Calculations with PBEsol+D3 in SIESTA were performed for 7 crystals of space group P31m that contain sulfur, and the resulting density, lattice parameter a and band gap are collected in the table below. Measured band gaps are usually larger than those calculated with PBEsol+D3.

| crystal | density (g/cm³) | a (Å) | band gap (eV) |
|---|---|---|---|
| ZnCd5SeS5 | 5.03 | 7.04 | 1.29 |
| Cd5HgSeS5 | 5.58 | 7.17 | 0.95 |
| Zn6Te3SeS2 | 5.31 | 7.04 | 0.42 |
| MgCd5S6 | 4.48 | 7.10 | 1.66 |
| Mg5CdS6 | 2.58 | 7.00 | 3.00 |
| Cd6SeS5 | 5.11 | 7.16 | 1.24 |
| Cd6Se5S | 5.65 | 7.36 | 0.85 |

For most entries, a higher density is accompanied by a larger lattice parameter a. An exception is found in Zn6Te3SeS2 and MgCd5S6: Zn6Te3SeS2 has the higher density of the two (5.31 g/cm³ against 4.48 g/cm³), yet its lattice parameter a is smaller than that of MgCd5S6 (7.04 Å against 7.10 Å). The largest lattice parameter a in the table is found for Cd6Se5S (7.36 Å), the smallest for Mg5CdS6 (7.00 Å).